The following table reports calculated values of the longitudinal speed of sound, transverse speed of sound and density for 10 crystals of space group Cm that contain sulfur, obtained at the MACE-MPA-0 level in MACE.

| crystal | longitudinal speed of sound (km/s) | transverse speed of sound (km/s) | density (g/cm³) |
|---|---|---|---|
| BiSbTe2S | 1.755 | 1.1 | 6.051 |
| MnIn2AgSeS3 | 3.585 | 1.5 | 4.563 |
| Cu2HgSnSe3S | 3.533 | 1.7 | 6.038 |
| Sn4Pb2Se5S | 3.288 | 1.7 | 6.483 |
| Mg2Cd6Se5S3 | 3.733 | 1.8 | 4.502 |
| Zn3HgSe2S2 | 3.954 | 2.0 | 5.464 |
| Zn4Cd2Se3S3 | 4.190 | 2.2 | 4.755 |
| AlGa2InS6 | 5.024 | 2.7 | 3.796 |
| Al2GaInS6 | 5.449 | 2.9 | 3.452 |
| Hf2Si2SO7 | 5.568 | 3.1 | 6.126 |

The highest transverse speed of sound in the set belongs to Hf2Si2SO7 (3.1 km/s), and the lowest to BiSbTe2S (1.1 km/s). The data suggest that the transverse speed of sound is generally higher in crystals whose longitudinal speed of sound is higher. One departure from the trend concerns MnIn2AgSeS3 and Sn4Pb2Se5S. Although the longitudinal speed of sound of MnIn2AgSeS3 is higher, at 3.585 km/s compared with 3.288 km/s, its transverse speed of sound is lower, 1.5 km/s against 1.7 km/s.